**Table of minimum direct gap, mean nearest-neighbour distance and formation energy for crystals of space group Amm2**

This table covers 10 crystals of space group Amm2. For each it gives minimum direct gap, mean nearest-neighbour distance and formation energy, as calculated with rVV10 using the unnamed plane-wave code.

| crystal | minimum direct gap (eV) | mean nearest-neighbour distance (Å) | formation energy (eV/atom) |
|---|---|---|---|
| AlB2N3 | 2.412 | 1.5000 | −1.0004 |
| Tl2ICl | 1.532 | 3.1620 | −0.9883 |
| AlB2PN2 | 1.051 | 1.5820 | −0.5138 |
| GaB2PN2 | 1.126 | 1.5884 | −0.2547 |
| GaInBN3 | 0.390 | 1.6991 | −0.0029 |
| AlB2P3 | 0.986 | 1.9278 | 0.0489 |
| AlBP2 | 0.911 | 2.0018 | 0.0848 |
| B2AsN | 0.784 | 1.6204 | 0.1215 |
| AlB2As3 | 0.836 | 2.0290 | 0.3835 |
| AlB2Sb3 | 0.518 | 2.2344 | 0.7577 |

At 0.7577 eV/atom, the formation energy of AlB2Sb3 is the highest here. The formation energy of AlB2N3, −1.0004 eV/atom, is the lowest. The minimum direct gap and the formation energy tend to run opposite. A larger minimum direct gap usually comes with a lower formation energy. This does not hold for AlB2As3 and GaInBN3. AlB2As3 has the larger minimum direct gap of the two, 0.836 eV against 0.390 eV. Its formation energy of 0.3835 eV/atom is higher than the −0.0029 eV/atom of GaInBN3. The formation energy climbs steadily in the series AlB2N3 −1.0004 eV/atom, AlB2P3 0.0489 eV/atom, AlB2As3 0.3835 eV/atom, AlB2Sb3 0.7577 eV/atom, in which one element moves down its group.